### Crystals that contain sulfur: volume per atom and density

For 13 crystals that contain sulfur, the volume per atom and density were calculated with LDA using CP2K, and the results are given below. The column for mean atomic mass follows from the formula of each crystal and does not depend on the calculations.

| crystal | structure | volume per atom (Å³) | mean atomic mass (u) | density (g/cm³) |
|---|---|---|---|---|
| NaIn3Ag2S6 | C2/m | 19.121 | 64.6 | 5.61 |
| Zn4SeS3 | P3m1 | 19.464 | 54.6 | 4.66 |
| Zr2TiSnS8 | P2/m | 20.198 | 50.5 | 4.15 |
| Mo4Te3Se3S2 | P3m1 | 20.712 | 89.0 | 7.13 |
| Sn5S4O | I4/mmm | 21.580 | 73.8 | 5.68 |
| ZrSeS | R3m | 22.101 | 67.4 | 5.07 |
| In2SeS | P4/mmm | 22.710 | 85.2 | 6.23 |
| VMo3Te6S2 | Pmm2 | 22.759 | 97.4 | 7.10 |
| Zn2TeS | Cm | 22.787 | 72.6 | 5.29 |
| Sn4Se3S | Imma | 24.978 | 93.0 | 6.18 |
| MgHg3SeS3 | Pm | 24.992 | 100.2 | 6.65 |
| Hg7SeS6 | Imm2 | 25.233 | 119.7 | 7.88 |
| Sn4TeSeS2 | P2/m | 25.443 | 93.2 | 6.08 |

Crystals with a higher mean atomic mass mostly have a higher density as well. An exception is MgHg3SeS3, whose mean atomic mass of 100.2 u is higher than that of Mo4Te3Se3S2 (89.0 u), while its density, 6.65 g/cm³, is lower than that of Mo4Te3Se3S2, 7.13 g/cm³.

Compared with Mo4Te3Se3S2, the crystal MgHg3SeS3 has heavier atoms but still the lower density. Its larger volume per atom, 24.992 Å³ against 20.712 Å³, accounts for this. The comparison of Sn4TeSeS2 and In2SeS gives one more exception. For Sn4TeSeS2, the mean atomic mass is 93.2 u and the density is 6.08 g/cm³, while for In2SeS they are 85.2 u and 6.23 g/cm³, so here the higher mean atomic mass comes with a density that is lower. Hg7SeS6 has the highest density in the table, 7.88 g/cm³, and Zr2TiSnS8 has the lowest, 4.15 g/cm³.